Crystals that contain magnesium compared by density, minimum direct gap and volume per atom

Using VASP 6.6.1 and the LDA method, we computed the density, minimum direct gap and volume per atom for 8 crystals that contain magnesium, and the table gathers them in one place. The volumes from LDA are usually somewhat smaller than measured values, so the densities it gives are somewhat too high.

| crystal | structure | density (g/cm³) | minimum direct gap (eV) | volume per atom (Å³) |
|---|---|---|---|---|
| MgH2 | Imma | 0.9 | 2.595 | 16.16 |
| MgCN2 | P6_3/mmc | 2.6 | 3.879 | 10.43 |
| SrMg2P2 | P-3m1 | 3.0 | 2.139 | 22.13 |
| MgZn2S3 | Cm | 3.5 | 2.347 | 19.71 |
| MgCdSe2 | P-4m2 | 4.6 | 1.407 | 26.34 |
| Mg2ZnO3 | P2_1/m | 4.9 | 3.362 | 9.15 |
| Mg2Zn3Te4Se | Imm2 | 5.0 | 1.353 | 27.86 |
| MgSn2O4 | C2/m | 6.0 | 1.047 | 12.97 |

- No crystal here exceeds MgCN2 in minimum direct gap, which reaches 3.879 eV, and none falls below MgSn2O4, at 1.047 eV.
- There is a general tendency in the table for a larger minimum direct gap to go along with a lower density.
- The tendency does not hold everywhere. Compared with SrMg2P2, Mg2ZnO3 has a larger minimum direct gap (3.362 eV against 2.139 eV) but a higher density (4.9 g/cm³ against 3.0 g/cm³).